## Computed distance to the site's neighbours, density of states near the Fermi level and change in volume per atom for a set of point defects in crystals that contain lanthanum

We calculate the distance to the site's neighbours, density of states near the Fermi level and change in volume per atom of 16 point defects in crystals that contain lanthanum with PBE, using Quantum ESPRESSO, and collect the results in the table below.

| crystal | crystal structure | defect | mean distance to neighbours (Å) | DOS within 0.4 eV of the Fermi level (states/eV per atom) | change in volume (%) |
|---|---|---|---|---|---|
| La6SnPb | P4/mmm | 8.33% Ca | 3.59 | 1.223 | −0.12 |
| La3Sn | Cu3Au type | Al-doped, cell of 32 atoms | 3.55 | 1.191 | −0.40 |
| LaCrSb3 | Pbcm | 25% V | 2.83 | 0.565 | 0.16 |
| LaZn2 | cubic Laves | 25% Al | 2.83 | 0.633 | 0.86 |
| LaIr2 | cubic Laves | 25% Cu | 2.66 | 0.727 | −2.20 |
| LaPd2Ge2 | Fmmm | 10% Al, +1.6% biaxial strain in the (110) plane | 2.54 | 0.634 | 0.12 |
| LaRu3Si2 | P6/mmm | 25% Ga | 2.54 | 0.905 | 1.27 |
| LaRu2P2 | I4/mmm | 25% Ag | 2.49 | 0.690 | 3.39 |
| LaIn3 | Cu3Au type | Y-doped, cell of 32 atoms | 3.34 | 0.453 | −1.09 |
| LaCo2Ge2 | I4/mmm | 25% Bi | 2.61 | 0.836 | 8.39 |
| La2Pd3IrGe4 | P4mm | 25% Zn | 2.55 | 0.638 | −0.12 |
| LaNiIrAs2 | P4/nmm | Cu-doped, cell of 30 atoms | 2.54 | 0.497 | 0.53 |
| LaPt2Si2 | P4/nmm | 12.5% Pd | 2.54 | 0.488 | 0.03 |
| LaFeSi | P4/nmm | Ni-doped, cell of 24 atoms | 2.38 | 0.793 | −0.06 |
| LaPt2SiGe | P4/nmm | 25% Ir | 2.56 | 0.503 | −1.62 |
| LaSi | Cmcm | 25% Zr | 3.33 | 0.703 | −7.24 |

The density of states near the Fermi level is highest for La6SnPb with 8.33% Ca, at 1.223 states/eV per atom, and lowest for Y-doped LaIn3, at 0.453 states/eV per atom. The density of states near the Fermi level and the distance to the site's neighbours show no clear relation in this table.